Below you will find density of states near the Fermi level, formation energy and lattice parameter a of 8 crystals of space group P3m1 that contain carbon. The numbers come from r2SCAN calculations run in the unnamed plane-wave code.

```
crystal    DOS within 0.2 eV of the Fermi level (states/eV per atom)  formation energy (eV/atom)   a (Å)
Ta2VMoC2                                                       0.411                     -0.5347  3.0518
Ti3Nb3C4                                                       0.642                     -0.6623  3.1155
Hf3Nb3C4                                                       0.596                     -0.6501  3.2277
Zr3Nb3C4                                                       0.595                     -0.6388  3.2445
Si2Ge2PbC                                                      0.220                      0.3695  3.2464
Zr2HfC2N                                                       0.160                     -1.4230  3.2884
SnC                                                            0.063                      0.6939  3.5674
Si3Sn2C3                                                       0.286                      1.1873  3.6573
```

In most cases a higher density of states near the Fermi level goes along with a smaller lattice parameter a. Compare Hf3Nb3C4 with Ta2VMoC2: Hf3Nb3C4 has the higher density of states near the Fermi level, 0.596 states/eV per atom against 0.411 states/eV per atom, and still its lattice parameter a is larger, 3.2277 Å against 3.0518 Å. Likewise, Si3Sn2C3 has a higher density of states near the Fermi level than Zr2HfC2N (0.286 states/eV per atom against 0.160 states/eV per atom), but a lattice parameter a that is larger (3.6573 Å against 3.2884 Å). Ti3Nb3C4 comes out on top for density of states near the Fermi level with 0.642 states/eV per atom, while SnC sits at the bottom with 0.063 states/eV per atom.

These results say nothing about whether each crystal can be made. A few of them exist only on paper.